Consider the following 11 crystals that contain oxygen. Their volume per atom and minimum direct gap were calculated using GPAW at the SCAN level, and the results are given in the table.

| crystal | volume per atom (Å³) | minimum direct gap (eV) |
|---|---|---|
| AlAgO2 (P6_3/mmc) | 11.0 | 3.01 |
| SrHfO3 (cubic perovskite) | 13.9 | 4.58 |
| BeO (wurtzite) | 6.9 | 8.39 |
| LuGaO3 (Cm) | 16.4 | 3.02 |
| SrO (rock salt) | 17.2 | 3.89 |
| SrTiO3 (R3m) | 12.0 | 3.04 |
| CsNbO3 (P4mm) | 17.8 | 2.95 |
| NaAlO2 (P6_3/mmc) | 11.1 | 2.23 |
| HfPbO3 (cubic perovskite) | 14.0 | 2.78 |
| KNO3 (R3m) | 14.8 | 3.55 |
| Li3AuO (Pm-3m) | 12.2 | 1.57 |

Setting the volume per atom against the minimum direct gap, we find no consistent pattern in these crystals.